Here I have collected electron affinity, band gap and ionisation energy for 18 films with (11-20) faces. All values were calculated with PBE, using GPAW with local orbitals.

```json
[
  {"crystal": "LiGaS2(11-20)", "crystal structure": "R3m", "film": "3.6 Å", "electron affinity (eV)": 3.053, "band gap (eV)": 3.3, "ionisation energy (eV)": 6.387},
  {"crystal": "SnPb2SeS2(11-20)", "crystal structure": "P3m1", "film": "8.5 Å", "electron affinity (eV)": 3.171, "band gap (eV)": 1.1, "ionisation energy (eV)": 4.266},
  {"crystal": "CdPbTeSe(11-20)", "crystal structure": "R3m", "film": "6.5 Å", "electron affinity (eV)": 3.195, "band gap (eV)": 1.7, "ionisation energy (eV)": 4.854},
  {"crystal": "Mg2AsI(11-20)", "crystal structure": "R3m", "film": "4.4 Å", "electron affinity (eV)": 3.237, "band gap (eV)": 2.1, "ionisation energy (eV)": 5.302},
  {"crystal": "AlInSbN(11-20)", "crystal structure": "R3m", "film": "3.9 Å", "electron affinity (eV)": 3.413, "band gap (eV)": 1.6, "ionisation energy (eV)": 4.994},
  {"crystal": "Mg2SeS(11-20)", "crystal structure": "P3m1", "film": "10.4 Å", "electron affinity (eV)": 3.417, "band gap (eV)": 3.0, "ionisation energy (eV)": 6.387},
  {"crystal": "GaAs(11-20)", "crystal structure": "wurtzite", "film": "4.1 Å", "electron affinity (eV)": 3.514, "band gap (eV)": 1.9, "ionisation energy (eV)": 5.365},
  {"crystal": "AlGaBiSb(11-20)", "crystal structure": "R3m", "film": "9.0 Å", "electron affinity (eV)": 3.616, "band gap (eV)": 0.6, "ionisation energy (eV)": 4.258},
  {"crystal": "HgCdSe2(11-20)", "crystal structure": "P3m1", "film": "4.4 Å", "electron affinity (eV)": 3.733, "band gap (eV)": 1.9, "ionisation energy (eV)": 5.624},
  {"crystal": "PbSbAsO6(11-20)", "crystal structure": "P312", "film": "5.2 Å", "electron affinity (eV)": 3.756, "band gap (eV)": 2.6, "ionisation energy (eV)": 6.402},
  {"crystal": "GeSnSe2(11-20)", "crystal structure": "R3m", "film": "8.2 Å", "electron affinity (eV)": 3.781, "band gap (eV)": 0.9, "ionisation energy (eV)": 4.680},
  {"crystal": "BeCdHgTe3(11-20)", "crystal structure": "P3m1", "film": "6.7 Å", "electron affinity (eV)": 3.802, "band gap (eV)": 1.4, "ionisation energy (eV)": 5.217},
  {"crystal": "Ge3Sn(11-20)", "crystal structure": "R3m", "film": "10.6 Å, H-capped", "electron affinity (eV)": 3.862, "band gap (eV)": 0.4, "ionisation energy (eV)": 4.306},
  {"crystal": "Mg2PBr(11-20)", "crystal structure": "R3m", "film": "8.5 Å", "electron affinity (eV)": 4.111, "band gap (eV)": 1.2, "ionisation energy (eV)": 5.282},
  {"crystal": "Al2AsP(11-20)", "crystal structure": "P3m1", "film": "6.0 Å", "electron affinity (eV)": 4.333, "band gap (eV)": 1.1, "ionisation energy (eV)": 5.450},
  {"crystal": "In2AsN(11-20)", "crystal structure": "P3m1", "film": "5.9 Å", "electron affinity (eV)": 4.512, "band gap (eV)": 0.4, "ionisation energy (eV)": 4.872},
  {"crystal": "AlInSbP(11-20)", "crystal structure": "R3m", "film": "6.4 Å", "electron affinity (eV)": 4.614, "band gap (eV)": 0.2, "ionisation energy (eV)": 4.820},
  {"crystal": "BeGeAsP(11-20)", "crystal structure": "R3m", "film": "7.6 Å", "electron affinity (eV)": 4.628, "band gap (eV)": 0.4, "ionisation energy (eV)": 5.000}
]
```

Crystals with a higher ionisation energy tend to have a larger band gap as well, though not in every case. The tendency does not hold for Al2AsP(11-20) and CdPbTeSe(11-20). Although Al2AsP(11-20) has the higher ionisation energy, 5.450 eV compared with 4.854 eV, its band gap of 1.1 eV is smaller than the 1.7 eV of CdPbTeSe(11-20). Comparing In2AsN(11-20) with SnPb2SeS2(11-20) gives one more exception. The band gap of In2AsN(11-20) is smaller than that of SnPb2SeS2(11-20) (0.4 eV and 1.1 eV), even though In2AsN(11-20) has the higher ionisation energy (4.872 eV and 4.266 eV). CdPbTeSe(11-20) and In2AsN(11-20) are almost equal in ionisation energy, at 4.854 eV and 4.872 eV, but clearly apart in band gap, at 1.7 eV and 0.4 eV. Among the 3 crystals that contain tin, the mean ionisation energy is 4.417 eV, compared with 5.348 eV for the remaining ones.